Films that contain titanium, calculated density of states near the Fermi level and work function

The table lists the density of states near the Fermi level and work function of 18 films that contain titanium. All values were calculated with rev-vdW-DF2 in CP2K 2026.2. The input structures had been relaxed with PBEsol first.

```json
[
  {"crystal": "TiO(100)", "crystal structure": "C2/m", "film": "5.3 Å", "DOS within 0.2 eV of the Fermi level (states/eV per atom)": 0.7, "work function (eV)": 3.0},
  {"crystal": "Ti5NbN6(100)", "crystal structure": "C2/m", "film": "19.1 Å", "DOS within 0.2 eV of the Fermi level (states/eV per atom)": 0.4, "work function (eV)": 3.4},
  {"crystal": "Ti2BC(100)", "crystal structure": "P2_1/m", "film": "4.4 Å", "DOS within 0.2 eV of the Fermi level (states/eV per atom)": 0.5, "work function (eV)": 3.5},
  {"crystal": "HfTiN(010)", "crystal structure": "Cmmm", "film": "7.5 Å", "DOS within 0.2 eV of the Fermi level (states/eV per atom)": 0.9, "work function (eV)": 3.7},
  {"crystal": "Ti2N(001)", "crystal structure": "I4_1/amd", "film": "6.6 Å", "DOS within 0.2 eV of the Fermi level (states/eV per atom)": 0.7, "work function (eV)": 3.7},
  {"crystal": "Ti3AlN4(11-20)", "crystal structure": "P3m1", "film": "8.0 Å", "DOS within 0.2 eV of the Fermi level (states/eV per atom)": 0.4, "work function (eV)": 3.7},
  {"crystal": "Hf2TiN3(001)", "crystal structure": "Immm", "film": "18.7 Å", "DOS within 0.2 eV of the Fermi level (states/eV per atom)": 0.5, "work function (eV)": 3.8},
  {"crystal": "ZrTi3(0001)", "crystal structure": "P6_3/mmc", "film": "4.7 Å", "DOS within 0.2 eV of the Fermi level (states/eV per atom)": 1.6, "work function (eV)": 4.0},
  {"crystal": "Ti2SeS(100)", "crystal structure": "Imm2", "film": "4.9 Å", "DOS within 0.2 eV of the Fermi level (states/eV per atom)": 0.9, "work function (eV)": 4.1},
  {"crystal": "ZrTiSi2(100)", "crystal structure": "Pmn2_1", "film": "5.6 Å", "DOS within 0.2 eV of the Fermi level (states/eV per atom)": 0.5, "work function (eV)": 4.1},
  {"crystal": "TiSi(001)", "crystal structure": "Pnma", "film": "7.4 Å", "DOS within 0.2 eV of the Fermi level (states/eV per atom)": 1.0, "work function (eV)": 4.2},
  {"crystal": "TiGaSb(100)", "crystal structure": "Fdd2", "film": "6.6 Å", "DOS within 0.2 eV of the Fermi level (states/eV per atom)": 0.9, "work function (eV)": 4.3},
  {"crystal": "TiVC2(001)", "crystal structure": "–", "film": "8 Å, Ti at the surface", "DOS within 0.2 eV of the Fermi level (states/eV per atom)": 0.4, "work function (eV)": 4.3},
  {"crystal": "TiSiGe(010)", "crystal structure": "Fdd2", "film": "4.3 Å", "DOS within 0.2 eV of the Fermi level (states/eV per atom)": 0.8, "work function (eV)": 4.4},
  {"crystal": "TiAl2Cu(110)", "crystal structure": "P4/mmm", "film": "8.1 Å", "DOS within 0.2 eV of the Fermi level (states/eV per atom)": 0.6, "work function (eV)": 4.4},
  {"crystal": "Ti2CN(10-10)", "crystal structure": "R-3m", "film": "4.3 Å", "DOS within 0.2 eV of the Fermi level (states/eV per atom)": 0.8, "work function (eV)": 4.5},
  {"crystal": "Ti2FeCo(110)", "crystal structure": "–", "film": "8 Å, Co at the surface", "DOS within 0.2 eV of the Fermi level (states/eV per atom)": 0.5, "work function (eV)": 4.5},
  {"crystal": "Ti2FeOs(110)", "crystal structure": "–", "film": "8 Å, Os at the surface", "DOS within 0.2 eV of the Fermi level (states/eV per atom)": 0.8, "work function (eV)": 5.1}
]
```

Of all entries, Ti2FeOs(110) shows the largest work function, 5.1 eV. At the other end is TiO(100), with 3.0 eV. Sorting by density of states near the Fermi level does not sort the work function in any clear way.